**Results for crystals of space group C2/c that contain oxygen: band gap and effective electron mass**

This table gives calculated values, not measured ones: the band gap and effective electron mass of 10 crystals of space group C2/c that contain oxygen, obtained with PBEsol in Quantum ESPRESSO. We take the mean atomic mass from the formula, not from the calculations.

| crystal | band gap (eV) | mean atomic mass (u) | electron mass (mₑ) |
|---|---|---|---|
| YScSi2O7 | 4.5 | 27.5 | 2.52 |
| MgSe2O5 | 3.3 | 32.8 | 1.67 |
| MgZnGe2O6 | 2.4 | 33.1 | 0.31 |
| ZnSe2O5 | 3.0 | 37.9 | 0.81 |
| LiTaGeO5 | 3.8 | 42.6 | 1.05 |
| CdSe2O5 | 3.0 | 43.8 | 0.82 |
| AlAuO3 | 1.3 | 54.4 | 0.99 |
| NbAg3O4 | 0.9 | 60.1 | 1.94 |
| CaPb2O5 | 0.4 | 66.8 | 0.21 |
| Ba2CdO3 | 2.1 | 72.5 | 0.40 |

The band gap ranges from 0.4 eV for CaPb2O5 to 4.5 eV for YScSi2O7. Ranking the crystals by mean atomic mass and by band gap gives broadly opposite orders, with a higher mean atomic mass usually meaning a smaller band gap. LiTaGeO5 departs from this tendency: its mean atomic mass is higher than that of MgZnGe2O6 (42.6 u against 33.1 u), yet its band gap is larger (3.8 eV against 2.4 eV).